# Crystals of space group R-3m that contain oxygen: calculated formation energy, band gap and mean nearest-neighbour distance

The table lists the formation energy, band gap and mean nearest-neighbour distance of 13 crystals of space group R-3m that contain oxygen, which we calculate with PBEsol in the unnamed plane-wave code.

```
crystal      formation energy (eV/atom)  band gap (eV)  mean nearest-neighbour distance (Å)
Sr3P2O8                          -2.989           5.59                               1.7596
LaLu3Zr4O14                      -3.487           2.59                               2.1229
Mg6CdO7                          -2.501           2.56                               2.1286
YAuO2                            -2.267           2.53                               2.0699
ScAgO2                           -2.324           2.18                               2.0646
MgNiO2                           -1.671           1.02                               2.0876
AlGaAu2O4                        -1.571           0.17                               1.9912
GeSnO2                           -0.774           0.00                               2.4005
CuAuO2                           -0.032           0.00                               1.8862
Zn2Sn3O5                         -0.966           0.00                               2.3032
In2Co3O2                         -0.526           0.00                               2.0625
Fe4C3O                            0.070           0.00                               1.9223
NiAgO2                           -0.622           0.00                               1.9695
```

We see band gap and formation energy move in opposite directions in most rows: a crystal with a larger band gap usually has a lower formation energy. Sr3P2O8 and LaLu3Zr4O14 go against this tendency. The band gap of Sr3P2O8 is larger (5.59 eV against 2.59 eV), yet its formation energy is higher (-2.989 eV/atom against -3.487 eV/atom).